Calculations with r2SCAN+rVV10, run in the unnamed code, provide the change in volume per atom, distance to the site's neighbours, gap between filled and empty levels and substitution energy of the 11 point defects in crystals that contain barium in the table below.

```
crystal    crystal structure                      defect  change in volume (%)  mean distance to neighbours (Å)  gap between filled and empty levels (eV)  substitution energy (eV)
BaBiO3                   R-3  Sn-doped, cell of 30 atoms                  -2.3                            2.075                                      0.00                      -2.1
BaLa2PdO5             P4/mbm  Fe-doped, cell of 36 atoms                   0.0                            1.958                                      1.34                      -0.9
BaCd2P2                P-3m1   S-doped, cell of 30 atoms                   0.4                            2.802                                      0.00                      -0.5
BaNiO2                  Cmcm  Fe-doped, cell of 32 atoms                   0.3                            1.861                                      0.00                       0.0
BaHfN2                P4/nmm  Ti-doped, cell of 32 atoms                  -1.4                            2.058                                      1.49                       0.3
BaCu2O2             I4_1/amd  Ni-doped, cell of 30 atoms                  -0.1                            1.811                                      0.99                       0.4
BaBBiS4                  P-1  In-doped, cell of 42 atoms                   1.7                            2.435                                      1.82                       1.0
Ba3SnO                 Pm-3m   S-doped, cell of 40 atoms                   3.7                            2.942                                      0.00                       2.1
Ba2MgAs2              Cmc2_1  Rb-doped, cell of 30 atoms                   0.2                            3.409                                      0.00                       2.5
Ba4Zr3O10             I4/mmm   P-doped, cell of 34 atoms                   3.7                            2.664                                      0.00                       6.1
BaTiO3                  Amm2  As-doped, cell of 40 atoms                   5.4                            2.368                                      0.32                       8.7
```

The change in volume per atom and the substitution energy tend to rise together: a larger change in volume per atom usually comes with a higher substitution energy. Compare S-doped BaCd2P2 with Ni-doped BaCu2O2: the change in volume per atom is 0.4 % for S-doped BaCd2P2 and -0.1 % for Ni-doped BaCu2O2, while the substitution energy is -0.5 eV and 0.4 eV. So the crystal with the larger change in volume per atom here has the lower substitution energy. Compare Fe-doped BaLa2PdO5 with Ti-doped BaHfN2 as well. Here the larger change in volume per atom belongs to Fe-doped BaLa2PdO5 (0.0 %, while Ti-doped BaHfN2 has -1.4 %), and still Fe-doped BaLa2PdO5 shows a lower substitution energy, namely -0.9 eV against 0.3 eV. The substitution energy ranges from -2.1 eV for Sn-doped BaBiO3 to 8.7 eV for As-doped BaTiO3.